A table of change in volume per atom, maximum gap near the Fermi level and distance to the site's neighbours for point defects in crystals that contain nitrogen

The table below lists the change in volume per atom, maximum gap near the Fermi level and distance to the site's neighbours of 8 point defects in crystals that contain nitrogen, all calculated with LDA in SIESTA.

| crystal | crystal structure | defect | change in volume (%) | max. gap near the Fermi level (eV) | mean distance to neighbours (Å) |
|---|---|---|---|---|---|
| ZnSiN2 | R3m | 25% B | −5.5 | 1.4 | 1.456 |
| BN | Fmm2 | O-doped, cell of 24 atoms | −5.3 | 2.6 | 1.477 |
| PtN2 | Pa-3 | Ir-doped, cell of 24 atoms | 0.1 | 1.3 | 2.038 |
| Sc3Al2N5 | R-3m | 20% O | 0.1 | 0.7 | 2.202 |
| GaAlN2 | P-4m2 | 12.5% Ge | 0.4 | 3.0 | 1.894 |
| YSc2In2N5 | R-3m | 6.67% C | 0.7 | 0.3 | 2.342 |
| Al2InN3 | Cmc2_1 | 8.33% O | 1.3 | 1.6 | 1.991 |
| Si3N4 | P6_3/m | 12.5% C | 2.7 | 2.2 | 1.829 |

Looking down the column, GaAlN2 with 12.5% Ge has the largest maximum gap near the Fermi level in the table (3.0 eV), while YSc2In2N5 with 6.67% C has the smallest (0.3 eV). As a general pattern, the maximum gap near the Fermi level tends to be smaller where the distance to the site's neighbours is larger. Some crystals may not follow it. Looking closely, GaAlN2 with 12.5% Ge and ZnSiN2 with 25% B do not fit the pattern. The distance to the site's neighbours is 1.894 Å for GaAlN2 with 12.5% Ge and 1.456 Å for ZnSiN2 with 25% B, while the maximum gap near the Fermi level is 3.0 eV for GaAlN2 with 12.5% Ge and 1.4 eV for ZnSiN2 with 25% B, so the maximum gap near the Fermi level of GaAlN2 with 12.5% Ge is larger. Compare ZnSiN2 with 25% B and O-doped BN: their distance to the site's neighbours is nearly the same (1.456 Å and 1.477 Å), but their maximum gap near the Fermi level differs clearly (1.4 eV and 2.6 eV).